The band gaps of 10 crystals that contain aluminium are listed below. They were computed with GPAW 26.7.0, using r2SCAN. The structures used here come from an earlier relaxation with rev-vdW-DF2. The column with the mean atomic mass is not a computed result. It is derived from the formula.

```
crystal,structure,band gap (eV),mean atomic mass (u)
AlBN2,P-3m1,2.488,16.45
AlBN2,P-62m,3.047,16.45
AlN,P6_3/mmc,2.337,20.49
Al2B2AsN3,Pmm2,1.384,24.07
AlP,P6_3/mmc,0.903,28.98
AlB3As2N2,Pmm2,0.588,29.66
Al2B2SbN3,Pmm2,0.000,29.92
Al2PI,P-6m2,0.000,52.96
Al2Ge2Te5,P-3m1,0.000,93.02
AlGe2SbTe5,P3m1,0.000,103.56
```

The mean atomic mass and the band gap tend to move in opposite directions. Where the mean atomic mass is higher, the band gap is mostly smaller. The mean band gap is 1.641 eV for the 6 crystals that contain nitrogen. It is 0.226 eV for the remaining crystals.